## Calculated change in volume per atom and density of states near the Fermi level for arsenic-doped crystals

What follows are calculated change in volume per atom and density of states near the Fermi level for 13 arsenic-doped crystals. I did the calculations in VASP at the PBE+D3(BJ) level.

```
crystal,crystal structure,defect,change in volume (%),DOS within 0.4 eV of the Fermi level (states/eV per atom)
ZrHfTi2Se8,P2/m,"As-doped, cell of 24 atoms",-1.4,0.32
Sn2TeS3,P3m1,"As-doped, cell of 24 atoms",-1.2,0.24
W3MoTe5Se3,Pm,"As-doped, cell of 24 atoms",-1.2,0.32
Pt4Te3Se3S2,P3m1,"As-doped, cell of 36 atoms",-1.0,0.30
Hf3Te2Se4,P-3m1,"As-doped, cell of 36 atoms",-0.9,0.22
HfTaSe4,P-6m2,"As-doped, cell of 24 atoms",-0.9,0.53
NbMoSe4,P-6m2,"As-doped, cell of 24 atoms",-0.8,0.43
TaMoSeS3,P3m1,"As-doped, cell of 24 atoms",-0.8,0.38
Sn2TeSe2S,P3m1,"As-doped, −1% biaxial strain in the (0001) plane, cell of 24 atoms",-0.6,0.25
TiPt2Se6,P-3m1,"As-doped, cell of 36 atoms",-0.5,0.32
VWSe2S2,P-6m2,"As-doped, cell of 24 atoms",-0.4,0.38
HfReSe2S2,P-6m2,"As-doped, cell of 24 atoms",0.2,0.41
HfSnSe4,P2/m,"As-doped, cell of 24 atoms",0.5,0.20
```

Density of states near the Fermi level and change in volume per atom don't seem to be connected here in any obvious way.